Using VASP with MN15-L, we computed the band gaps of 6 crystals of three elements. The results are listed in the table. The crystal structures used here had been relaxed beforehand with PBEsol. The mean atomic mass followed from the formula and was therefore not one of the calculated results.

```json
[
  {"crystal": "Zn3SeS2 (P6_3mc)", "band gap (eV)": 2.51, "mean atomic mass (u)": 56.5},
  {"crystal": "Zn6TeS5 (P31m)", "band gap (eV)": 2.63, "mean atomic mass (u)": 56.7},
  {"crystal": "FeNiPd2 (P2/m)", "band gap (eV)": 0.00, "mean atomic mass (u)": 81.8},
  {"crystal": "ZnIn2Te4 (I-4)", "band gap (eV)": 1.35, "mean atomic mass (u)": 115.1},
  {"crystal": "In2CdTe4 (I-4)", "band gap (eV)": 1.25, "mean atomic mass (u)": 121.8},
  {"crystal": "Hg6TeS5 (P31m)", "band gap (eV)": 0.00, "mean atomic mass (u)": 124.3}
]
```

Splitting the table into the 3 crystals that contain zinc and the rest gave a mean band gap of 2.16 eV for the first group and 0.42 eV for the second. I found that a higher mean atomic mass usually went together with a smaller band gap. In2CdTe4 and FeNiPd2 went against this. With 121.8 u, In2CdTe4 had a higher mean atomic mass than FeNiPd2, which had 81.8 u. Even so, the band gap of In2CdTe4, 1.25 eV, was larger than that of FeNiPd2, 0.00 eV.